### Computed values of net spin moment per atom, mean nearest-neighbour distance and formation energy for crystals that contain copper

The following table contains the net spin moment per atom, mean nearest-neighbour distance and formation energy of 9 crystals that contain copper. All values are calculated, using PBEsol in GPAW 26.7.0.

| crystal | net moment per atom (μB) | mean nearest-neighbour distance (Å) | formation energy (eV/atom) |
|---|---|---|---|
| CoCu (CsCl type) | 0.73 | 2.422 | 0.2753 |
| CoCu (Pmm2) | 0.78 | 2.452 | 0.1507 |
| ZrMnCu2 (P4mm) | 0.80 | 2.606 | 0.0859 |
| Mn2CuPt (F-43m) | 1.76 | 2.580 | 0.0778 |
| CoNi2Cu (I-4m2) | 0.70 | 2.454 | 0.0765 |
| ZrTiCu2 (P4mm) | 0.24 | 2.666 | -0.0824 |
| HfTiCu3 (P2_1/m) | 0.05 | 2.584 | -0.1338 |
| Mn2Cu4PtSnS8 (Amm2) | 0.40 | 2.255 | -0.3392 |
| KMnCu3S4 (P-43m) | 0.33 | 2.298 | -0.4430 |

On the whole, the formation energy is higher where the net spin moment per atom is larger, though the tendency is not strict. Comparing Mn2CuPt with CoCu (CsCl type) gives a counterexample. The net spin moment per atom is larger for Mn2CuPt (1.76 μB against 0.73 μB), while the formation energy is lower (0.0778 eV/atom against 0.2753 eV/atom). For the 3 entries that contain cobalt, the formation energy averages 0.1675 eV/atom. The remaining entries average -0.1391 eV/atom.